# Point defects in crystals that contain tungsten, computed change in volume per atom and distance to the site's neighbours

The following table contains the change in volume per atom and distance to the site's neighbours of 10 point defects in crystals that contain tungsten. All values are calculated, using SevenNet-0+D3(BJ) in SevenNet.

| crystal | crystal structure | defect | change in volume (%) | mean distance to neighbours (Å) |
|---|---|---|---|---|
| WMoTe2SeS | Cm | Sn-doped, cell of 24 atoms | 2.03 | 2.83 |
| WMoTeS3 | P3m1 | Sb-doped, cell of 36 atoms | 2.81 | 2.80 |
| WMo3Se8 | P-6m2 | Sc-doped, cell of 36 atoms | 0.55 | 2.63 |
| W3Se2S4 | Cm | 12.5% Cl | 1.53 | 2.52 |
| WMoSe4 | P-6m2 | P-doped, −1.6% biaxial strain in the (0001) plane, cell of 24 atoms | −0.15 | 2.43 |
| WSe2 | P6_3/mmc | Cl-doped, −0.5% biaxial strain in the (0001) plane, cell of 24 atoms | 0.45 | 2.54 |
| W2Se3S | C2/m | 16.7% Cl | −0.71 | 2.54 |
| WMoSe2S2 | P3m1 | 8.33% Cl | −0.31 | 2.55 |
| W2Mo2SeS7 | P3m1 | 16.7% V | −0.38 | 2.41 |
| WMoSeS3 | P3m1 | I-doped, cell of 24 atoms | 1.99 | 2.76 |

There is a general tendency for the distance to the site's neighbours to be larger in crystals whose change in volume per atom is larger. Comparing W3Se2S4 with 12.5% Cl with WMoSe2S2 with 8.33% Cl gives a counterexample. The change in volume per atom is larger for W3Se2S4 with 12.5% Cl (1.53 % against −0.31 %), while the distance to the site's neighbours is smaller (2.52 Å against 2.55 Å). Sb-doped WMoTeS3 shows the largest change in volume per atom, 2.81 %, whereas W2Se3S with 16.7% Cl shows the smallest, −0.71 %.